### A table of crystals that contain nitrogen with their Drude plasma energy and Young's modulus

We calculated the Drude plasma energy and Young's modulus of 9 crystals that contain nitrogen with r2SCAN in the unnamed code, and the table collects the results.

| crystal | Drude plasma energy (eV) | Young's modulus (GPa) |
|---|---|---|
| TaN (wurtzite) | 1.847 | 216.63 |
| Ti3SiN2 (Amm2) | 3.033 | 95.68 |
| ZrTiN (Pmn2_1) | 3.672 | 259.60 |
| ZrHfCN (P3m1) | 4.470 | 377.00 |
| TiWN (Pmn2_1) | 4.736 | 381.25 |
| Ti2VC2N (I4mm) | 5.048 | 511.19 |
| TaMoN2 (P-6m2) | 5.318 | 492.43 |
| Zr2HfCN2 (P-3m1) | 6.436 | 420.19 |
| TiNbCN (P4/mmm) | 7.474 | 491.30 |

Comparing any two crystals, the one with the higher Young's modulus usually has the higher Drude plasma energy too. For Ti2VC2N and Zr2HfCN2, the Young's modulus is 511.19 GPa and 420.19 GPa, and the Drude plasma energy is 5.048 eV and 6.436 eV. Here the crystal with the higher Young's modulus has the lower Drude plasma energy, against the tendency. The highest Drude plasma energy belongs to TiNbCN, at 7.474 eV. The lowest belongs to TaN, at 1.847 eV.